# Point defects in crystals that contain sulfur: gap between filled and empty levels and maximum shift of a host atom

The table below gives the gap between filled and empty levels and maximum shift of a host atom of 11 point defects in crystals that contain sulfur. All values come from LDA calculations carried out in the unnamed plane-wave code.

\begin{tabular}{lrrrr}
\hline
crystal & crystal structure & defect & gap between filled and empty levels (eV) & max. shift of a host atom (Å) \\
\hline
TiSnS4 & I-4 & Sn vacancy, cell of 29 atoms & 0.7 & 1.2 \\
Cd2HgSeS2 & Cm & S vacancy (next to 3 Cd and 1 Hg), cell of 35 atoms & 1.0 & 1.2 \\
Cd7Te2S5 & R3m & S vacancy (site 2 of 5), cell of 41 atoms & 0.0 & 1.0 \\
MgCdS2 & P3m1 & S vacancy (next to 1 Cd and 3 Mg), cell of 35 atoms & 1.9 & 0.8 \\
InPS4 & I-4 & S vacancy, cell of 29 atoms & 1.9 & 0.7 \\
CaSeS & Cc & Se vacancy, cell of 23 atoms & 0.8 & 0.4 \\
PbS & – & Pb vacancy, sheet, cell of 35 atoms & 0.0 & 0.4 \\
GeSnSeS3 & C2/m & Cu interstitial, cell of 25 atoms & 0.0 & 0.2 \\
Hg8Te2Se3S3 & P3m1 & Se-on-S antisite (site 1 of 3), cell of 48 atoms & 0.0 & 0.1 \\
In4SeS5 & C2 & Se-on-S antisite (site 3 of 3), cell of 40 atoms & 0.2 & 0.1 \\
SnPbSeS & – & Sn-on-Pb antisite, sheet, cell of 36 atoms & 1.1 & 0.1 \\
\hline
\end{tabular}

In this table the gap between filled and empty levels and the maximum shift of a host atom show no clear relation.